Crystals of four elements: degree of spin polarisation near the Fermi level, net spin moment per atom and density of states near the Fermi level

For 12 crystals of four elements, the degree of spin polarisation near the Fermi level, net spin moment per atom and density of states near the Fermi level below were calculated with MS2 in VASP 6.6.1. The structures had been relaxed beforehand with a different method, PBE.

| crystal | structure | degree of spin polarisation (%) | net moment per atom (μB) | DOS within 0.2 eV of the Fermi level (states/eV per atom) |
|---|---|---|---|---|
| TiNbPb2O6 | P4/mmm | 26.02 | 0.066 | 0.25 |
| K2FeCuF6 | P4/mmm | 21.56 | 0.163 | 0.26 |
| CoNiRu2Si4 | Pm | 25.69 | 0.041 | 0.20 |
| Co2Ni2SiGe | P3m1 | 14.39 | 0.370 | 0.48 |
| LuCrFeO4 | R3m | 50.42 | 1.080 | 0.48 |
| Sr2ZrRuO6 | I4/m | 100.00 | 0.200 | 0.27 |
| InCoAu2Sn | P3m1 | 31.86 | 0.417 | 0.53 |
| ZrRuPb2O6 | C2/m | 99.91 | 0.200 | 0.27 |
| Sr2ZrRuO6 | C2/m | 100.00 | 0.200 | 0.27 |
| FeCoNi3Pt3 | P-4m2 | 40.42 | 1.086 | 0.50 |
| Y4MgScFe2 | R-3m | 29.38 | 0.445 | 1.07 |
| CrFeNi3Pt3 | P-4m2 | 29.38 | 1.154 | 0.82 |

As a tendency, the net spin moment per atom is larger where the density of states near the Fermi level is higher. Compare InCoAu2Sn and LuCrFeO4: InCoAu2Sn has the higher density of states near the Fermi level (0.53 states/eV per atom, 0.48 states/eV per atom), but the smaller net spin moment per atom (0.417 μB, 1.080 μB).

Compare Y4MgScFe2 with FeCoNi3Pt3 as well. The density of states near the Fermi level of Y4MgScFe2 is higher (1.07 states/eV per atom versus 0.50 states/eV per atom), while its net spin moment per atom is smaller (0.445 μB versus 1.086 μB), which is another exception. Of these, CrFeNi3Pt3 has the largest net spin moment per atom (1.154 μB) and CoNiRu2Si4 the smallest net spin moment per atom (0.041 μB). Those that contain iron, 5 in all, average 0.786 μB in net spin moment per atom. The remaining crystals average 0.213 μB.